Computed gap between filled and empty levels, change in volume per atom and distance to the site's neighbours of antimony-doped crystals

For 18 antimony-doped crystals, the gap between filled and empty levels, change in volume per atom and distance to the site's neighbours were calculated with HSE06 in the unnamed code and collected in the table below.

| crystal | crystal structure | defect | gap between filled and empty levels (eV) | change in volume (%) | mean distance to neighbours (Å) |
|---|---|---|---|---|---|
| ZrSiO4 | I4_1/a | Sb-doped, cell of 48 atoms | 1.20 | 2.9 | 1.9548 |
| LiTaO3 | R3c | Sb-doped, cell of 70 atoms | 5.45 | -0.2 | 1.9785 |
| BP | wurtzite | Sb-doped, cell of 72 atoms | 1.63 | 1.3 | 2.1534 |
| ZnO | wurtzite | Sb-doped, cell of 36 atoms | 0.00 | 3.4 | 2.1728 |
| BeO | P4_2/mnm | Sb-doped, cell of 64 atoms | 1.99 | 4.5 | 2.1786 |
| ZrO2 | Pca2_1 | Sb-doped, cell of 48 atoms | 1.28 | 0.7 | 2.2111 |
| AlN | wurtzite | Sb-doped, cell of 72 atoms | 3.14 | 1.6 | 2.2253 |
| MgCu2SiS4 | Pmn2_1 | Sb-doped, cell of 32 atoms | 0.74 | 3.3 | 2.4886 |
| PdS | P4_2/m | Sb-doped, cell of 32 atoms | 0.00 | 2.3 | 2.5427 |
| Bi2S3O12 | C2/c | Sb-doped, cell of 34 atoms | 5.65 | 0.7 | 2.5992 |
| Ga2S3 | Cc | Sb-doped, cell of 40 atoms | 1.08 | 2.1 | 2.6025 |
| CuInS2 | I-42d | Sb-doped, cell of 32 atoms | 0.98 | 1.3 | 2.6359 |
| Cd3Hg2SeS4 | I-4m2 | Sb-doped, cell of 30 atoms | 0.00 | 2.4 | 2.6412 |
| Zn3P2 | P4_2/nmc | Sb-doped, cell of 40 atoms | 0.00 | 2.3 | 2.6734 |
| HgZnTe2 | I-42d | Sb-doped, cell of 32 atoms | 0.00 | -0.2 | 2.6865 |
| CuAgHgGeTe4 | I-4 | Sb-doped, cell of 32 atoms | 0.00 | 2.1 | 2.8431 |
| SnPb3Se4 | Pmn2_1 | Sb-doped, cell of 32 atoms | 0.00 | 0.0 | 3.0168 |
| Sn3PbTe4 | Cmmm | Sb-doped, cell of 32 atoms | 0.00 | -1.2 | 3.0962 |

Of the crystals in the table, 6 contain oxygen. Their mean gap between filled and empty levels was 2.60 eV, against 0.63 eV for the others. In most pairs of crystals, the one with the larger gap between filled and empty levels had the smaller distance to the site's neighbours. An example that did not follow was Sb-doped Ga2S3 against Sb-doped ZnO. The gap between filled and empty levels was 1.08 eV for Sb-doped Ga2S3 and 0.00 eV for Sb-doped ZnO, yet the distance to the site's neighbours of Sb-doped Ga2S3 (2.6025 Å) was larger than that of Sb-doped ZnO (2.1728 Å).